# Computed mean nearest-neighbour distance and ionisation energy in a set of films with (11-20) faces that contain selenium

This table holds calculated mean nearest-neighbour distance and ionisation energy for 15 films with (11-20) faces that contain selenium. The method was PBE, and the program GPAW.

| crystal | crystal structure | film | mean nearest-neighbour distance (Å) | ionisation energy (eV) |
|---|---|---|---|---|
| GeSnTeSe(11-20) | R3m | 6.3 Å | 2.66 | 4.713 |
| CdHgTeSe(11-20) | R3m | 9.1 Å | 2.69 | 5.322 |
| Zn3Te2Se(11-20) | P3m1 | 4.3 Å | 2.50 | 5.540 |
| Pb3Te2Se(11-20) | P-3m1 | 9.1 Å | 2.98 | 4.798 |
| Cd2SeS(11-20) | R-3m | 8.0 Å | 2.59 | 5.179 |
| Ge2SnTe2Se(11-20) | P3m1 | 8.5 Å | 2.74 | 4.770 |
| Cd3SeS2(11-20) | P3m1 | 4.3 Å | 2.50 | 5.923 |
| LiGaSe2(11-20) | R3m | 10.1 Å | 2.39 | 5.601 |
| InCuSeS(11-20) | R3m | 4.0 Å | 2.36 | 5.452 |
| Li4SeS(11-20) | R-3m | 4.2 Å | 2.41 | 5.167 |
| Zn2SeS(11-20) | R3m | 4.0 Å | 2.31 | 5.984 |
| NaCrSe2(11-20) | – | 8 Å, Na at the surface | 2.57 | 4.160 |
| ZnHg2SeS2(11-20) | P3m1 | 6.2 Å | 2.45 | 5.729 |
| Hg2TeSe(11-20) | P3m1 | 6.9 Å | 2.70 | 5.389 |
| BeSe(11-20) | wurtzite | 3.7 Å | 2.15 | 6.469 |

In general, the ionisation energy is lower where the mean nearest-neighbour distance is larger. An exception is found in Cd3SeS2(11-20) and InCuSeS(11-20): the mean nearest-neighbour distance of Cd3SeS2(11-20) is larger (2.50 Å against 2.36 Å), but its ionisation energy of 5.923 eV is higher than the 5.452 eV of InCuSeS(11-20). Another exception is found for Hg2TeSe(11-20) and NaCrSe2(11-20). Although Hg2TeSe(11-20) has the larger mean nearest-neighbour distance (2.70 Å, against 2.57 Å for NaCrSe2(11-20)), its ionisation energy of 5.389 eV is higher than that of NaCrSe2(11-20), which is 4.160 eV. Among these crystals the ionisation energy is highest for BeSe(11-20) (6.469 eV) and lowest for NaCrSe2(11-20) (4.160 eV).